The following table holds the formation energy and volume per atom of 13 crystals of space group P4/nmm. All values come from calculations with PBE+U in VASP 6.6.1. Calculations of this kind leave open whether each crystal can actually be made, and some of the crystals exist only on paper.

| crystal | formation energy (eV/atom) | volume per atom (Å³) |
|---|---|---|
| EuNi2GeSb | −0.48 | 19.01 |
| EuAl2Au2 | −0.66 | 21.29 |
| GdGa2Pt2 | −0.93 | 18.94 |
| Ni3GeO5 | −1.46 | 11.19 |
| Cd2FeSiO5 | −2.07 | 12.79 |
| Na2VGeO5 | −2.28 | 13.05 |
| LaVAgO4 | −2.48 | 14.08 |
| NaLaMnO4 | −2.58 | 12.98 |
| KLaMnO4 | −2.60 | 14.03 |
| LiLaMnO4 | −2.67 | 12.01 |
| BaYMn2O5 | −2.82 | 13.56 |
| CsRbFe2F8 | −2.86 | 16.71 |
| Sr2VO3F | −3.16 | 14.65 |

For these crystals, knowing the formation energy tells us little about the volume per atom. Along the series LiLaMnO4 12.01 Å³, NaLaMnO4 12.98 Å³, KLaMnO4 14.03 Å³, where only one element moves down its group, the volume per atom rises at each step. The volume per atom is largest for EuAl2Au2, at 21.29 Å³, and smallest for Ni3GeO5, at 11.19 Å³.